# Defect formation energy and maximum shift of a host atom across point defects in crystals that contain nitrogen

The table lists defect formation energy and maximum shift of a host atom for 16 point defects in crystals that contain nitrogen, calculated with LDA in VASP.

```
crystal     crystal structure                                                                       defect  defect formation energy (eV)  max. shift of a host atom (Å)
ZrHf2CN2                 Imm2          Zr vacancy, −1% biaxial strain in the (001) plane, cell of 29 atoms                          4.80                          0.096
B2PN                      R3m                                                  P vacancy, cell of 27 atoms                          2.42                          0.404
YSc5N6                   C2/m                           N vacancy (next to 5 Sc and 1 Y), cell of 35 atoms                          3.75                          0.103
YSc2N3                 P4/mmm                                   N vacancy (next to 6 Sc), cell of 47 atoms                          3.77                          0.117
TiMoN2                  P-6m2                                                 Mo vacancy, cell of 35 atoms                          3.34                          0.226
Y2Sc3AlN6                P3m1                             Y-on-Sc antisite (site 3 of 3), cell of 36 atoms                          0.66                          0.095
Mg2SiSnN4                 I-4                                            Mg interstitial, cell of 33 atoms                          4.18                          0.790
HfMoCN                   P3m1                                                 Mo vacancy, cell of 35 atoms                          5.51                          0.671
Ti2CN                    R-3m  C-on-N antisite, +1.5% biaxial strain in the (0001) plane, cell of 28 atoms                          2.46                          0.008
AlGa2In2N5                R3m                                   Ga vacancy (site 2 of 2), cell of 39 atoms                          5.06                          0.138
WMoN2                    P3m1                                   Mo vacancy (site 2 of 2), cell of 31 atoms                          0.18                          0.101
Li5ScTeN2              P4/mmm                                  Li vacancy (10-fold site), cell of 35 atoms                          2.75                          0.105
Ge3N4                   I-43d                                            Ge interstitial, cell of 29 atoms                          7.21                          1.127
ZrSi5N8                   I-4                                   Si vacancy (site 2 of 2), cell of 27 atoms                          8.39                          1.093
YScN2                    C2/m                           N vacancy (next to 3 Sc and 3 Y), cell of 23 atoms                          3.94                          0.111
Mg2SiGeN4                P2_1                                   Mg vacancy (site 1 of 2), cell of 31 atoms                          6.87                          0.264
```

- Of the crystals listed, the Ge interstitial in Ge3N4 has the largest maximum shift of a host atom (1.127 Å) and the C-on-N antisite in Ti2CN the smallest maximum shift of a host atom (0.008 Å).
- Crystals with a higher defect formation energy mostly have a larger maximum shift of a host atom.
- Against this tendency, the Zr vacancy in ZrHf2CN2 has a higher defect formation energy than the P vacancy in B2PN (4.80 eV against 2.42 eV) and still a smaller maximum shift of a host atom (0.096 Å against 0.404 Å).
- Separating the 3 crystals that contain silicon gives a mean maximum shift of a host atom of 0.716 Å for them and 0.254 Å for the rest.

The defects are neutral, and their energies are for atoms exchanged with the pure elements.